## Bulk modulus, density of states near the Fermi level and maximum zone-centre phonon frequency without LO shift of crystals that contain copper

The table lists the bulk modulus, density of states near the Fermi level and maximum zone-centre phonon frequency without LO shift of 15 crystals that contain copper, calculated with PBEsol in the unnamed code.

```
crystal,bulk modulus (GPa),DOS within 0.2 eV of the Fermi level (states/eV per atom),"max. phonon at Γ, no LO shift (cm⁻¹)"
Y3Zn2Cu (P4/mmm),70,0.974,156.4
In2CuRh (P4/mmm),132,0.460,177.6
In4CuAg (I422),72,0.387,191.5
Cu3AuSn4 (P-3m1),92,0.321,231.2
NiCuPd2Sn4 (C2/m),116,0.461,236.1
LaCuAuGe2 (I-4m2),106,0.267,246.3
CuIr (P4/mmm),260,1.517,252.4
InCu7 (Fm-3m),147,0.243,264.3
AlCuAg2 (Pmm2),127,0.309,271.5
Ti2CuAg (P3m1),118,0.869,282.4
Al2CuPt (P4/mmm),168,0.250,320.7
Al4CuIr (I422),138,0.364,346.9
AlCuIrRu (P3m1),225,0.648,351.5
Ta2Al5Cu (P4/mmm),141,0.517,355.3
Al3Cu5 (Cmmm),142,0.228,360.7
```

Crystals with a higher maximum zone-centre phonon frequency without LO shift mostly have a higher bulk modulus as well. Compare Al4CuIr and CuIr. The maximum zone-centre phonon frequency without LO shift of Al4CuIr is higher, 346.9 cm⁻¹ against 252.4 cm⁻¹, yet its bulk modulus of 138 GPa is lower than the 260 GPa of CuIr.